A comparison of point defects in crystals that contain carbon by substitution energy, density of states near the Fermi level and distance to the site's neighbours

This table contains 11 point defects in crystals that contain carbon together with their substitution energy, density of states near the Fermi level and distance to the site's neighbours. None of the values were taken from elsewhere, since I calculated all of them with PBE in VASP 6.6.1.

| crystal | crystal structure | defect | substitution energy (eV) | DOS within 0.4 eV of the Fermi level (states/eV per atom) | mean distance to neighbours (Å) |
|---|---|---|---|---|---|
| SiC | Cm | B-doped, cell of 30 atoms | −1.918 | 0.076 | 1.91 |
| Si2GeC | Cm | Bi-doped, cell of 32 atoms | 1.885 | 0.159 | 2.71 |
| HfTi2C3 | P-3m1 | Zr-doped, cell of 24 atoms | 0.275 | 0.159 | 2.29 |
| Hf2TiC3 | P-3m1 | Mn-doped, cell of 24 atoms | 2.694 | 0.167 | 2.20 |
| Hf7TiC4N4 | Pmm2 | Zr-doped, cell of 32 atoms | 0.154 | 0.197 | 2.30 |
| ZrHfCN | R3m | P-doped, cell of 28 atoms | 1.181 | 0.252 | 2.47 |
| Nb2W3C2N3 | P-6m2 | B-doped, cell of 40 atoms | 0.229 | 0.291 | 2.24 |
| Zr3HfCN3 | R3m | Ta-doped, cell of 32 atoms | 1.059 | 0.305 | 2.28 |
| ZrTa4C5 | R-3m | Mn-doped, cell of 40 atoms | 3.450 | 0.321 | 2.24 |
| Nb2MoCN2 | P-6m2 | In-doped, cell of 24 atoms | 3.817 | 0.383 | 2.31 |
| Ti3CN2 | P-3m1 | Cl-doped, cell of 24 atoms | 3.605 | 0.389 | 2.39 |

When I compared the substitution energy with the density of states near the Fermi level, a higher substitution energy was most of the time linked to a higher density of states near the Fermi level. An example that breaks the pattern is Bi-doped Si2GeC compared with B-doped Nb2W3C2N3. Its substitution energy (1.885 eV) is higher than that of B-doped Nb2W3C2N3 (0.229 eV), and still its density of states near the Fermi level (0.159 states/eV per atom) is lower than the 0.291 states/eV per atom of B-doped Nb2W3C2N3. Of all the crystals in the table, Cl-doped Ti3CN2 has the highest density of states near the Fermi level (0.389 states/eV per atom) and B-doped SiC the lowest (0.076 states/eV per atom). Averaged over the 6 crystals that contain nitrogen, the density of states near the Fermi level is 0.303 states/eV per atom. For the remaining crystals the average is 0.176 states/eV per atom. I treated the defects as neutral, and the defect energies are given for exchange of atoms with the pure elements.